Minimum direct gap and effective hole mass: calculated values for crystals that contain carbon

This table gives calculated values of the minimum direct gap and effective hole mass for 6 crystals that contain carbon, obtained with revTPSS in VASP. The structures used here come from an earlier relaxation with PBE. The mean atomic mass follows from the formula of each crystal and therefore does not depend on the calculations.

| crystal | structure | minimum direct gap (eV) | mean atomic mass (u) | hole mass (mₑ) |
|---|---|---|---|---|
| TaGaC2 | P6_3mc | 1.104 | 69 | 2.815 |
| Si3CO8 | Cmmm | 2.050 | 19 | 1.430 |
| TiSiC2 | R3m | 1.359 | 25 | 1.364 |
| NbGaC2 | P6_3mc | 0.969 | 47 | 0.753 |
| TiSiC2 | P6_3mc | 1.003 | 25 | 0.671 |
| VGaC2 | P6_3mc | 0.746 | 36 | 0.524 |

Of the crystals listed, Si3CO8 has the largest minimum direct gap, 2.050 eV, and VGaC2 has the smallest, 0.746 eV. Crystals with a larger minimum direct gap tend to have a larger effective hole mass. The tendency does not hold for Si3CO8 and TaGaC2. The minimum direct gap of Si3CO8, 2.050 eV, is larger than that of TaGaC2, 1.104 eV, but its effective hole mass, 1.430 mₑ, is smaller than the 2.815 mₑ of TaGaC2. The members of the series VGaC2 0.746 eV, NbGaC2 0.969 eV, TaGaC2 1.104 eV differ in a single element, taken from successive periods of one group. The minimum direct gap grows from each member to the next.